**Properties of crystals of space group Cmm2 that contain sulfur: lattice parameter b, lattice parameter a, band gap and density**

The table lists the lattice parameter b, lattice parameter a, band gap and density of 13 crystals of space group Cmm2 that contain sulfur, as calculated with PBEsol in GPAW. With PBEsol, band gaps are usually obtained smaller than measured.

```
crystal	b (Å)	a (Å)	band gap (eV)	density (g/cm³)
TaCu3Se2S2	7.951	7.688	1.6	5.84
ZnCd3Se2S2	8.273	8.215	0.8	5.24
Cu3AsSe2S2	7.655	7.556	0.0	5.18
YScAg2S4	8.933	8.885	1.0	5.04
ZnIn2Se2S2	8.087	7.867	1.0	4.94
ZrSnSe2S2	8.837	8.711	0.0	4.86
Ba2TeS5	10.038	9.905	0.9	4.69
Ti2VWS8	8.235	8.164	0.0	4.46
Na2Cd3Se2S2	8.837	8.580	1.0	4.31
Mg3HgSe2S2	8.276	8.261	1.5	4.12
SiGeSn2S8	8.326	8.288	0.0	3.96
TiNbV2S8	8.220	8.178	0.0	3.81
Mg3ZnSe2S2	8.114	8.068	2.3	3.20
```

At the top of the range in lattice parameter a stands Ba2TeS5 with 9.905 Å. At the bottom stands Cu3AsSe2S2 with 7.556 Å. Crystals with a larger lattice parameter b mostly have a larger lattice parameter a as well. An exception is seen for Ti2VWS8 and TiNbV2S8: Ti2VWS8 has the larger lattice parameter b of the two (8.235 Å against 8.220 Å), yet its lattice parameter a is smaller (8.164 Å against 8.178 Å). Averaged over the 8 crystals that contain selenium, the lattice parameter a is 8.118 Å. The remaining crystals average 8.684 Å.